# Table of maximum atomic spin moment and volume per atom: crystals of space group Fm-3m that contain oxygen

The maximum atomic spin moment and volume per atom of 9 crystals of space group Fm-3m that contain oxygen were computed with the unnamed code, using PBE, and are shown in the following table.

| crystal | max. spin moment of an atom (μB) | volume per atom (Å³) |
|---|---|---|
| Ba2TiRuO6 | 1.06 | 13.010 |
| Ba2NaOsO6 | 0.24 | 14.594 |
| NaLaRu2O6 | 0.86 | 12.068 |
| Ce2ZrZnO6 | 0.98 | 13.370 |
| MnNi6O8 | 2.43 | 9.867 |
| KCa2OsO6 | 0.20 | 15.181 |
| Ba2NaRuO6 | 0.33 | 14.436 |
| KHf2TiO6 | 1.26 | 13.875 |
| Sr2MgIrO6 | 0.71 | 12.569 |

As a rule, the maximum atomic spin moment is smaller where the volume per atom is larger, though the rule is not strict. One exception is KHf2TiO6. Its volume per atom is larger than that of NaLaRu2O6 (13.875 Å³ against 12.068 Å³), and still its maximum atomic spin moment, at 1.26 μB, is larger than that of NaLaRu2O6, at 0.86 μB.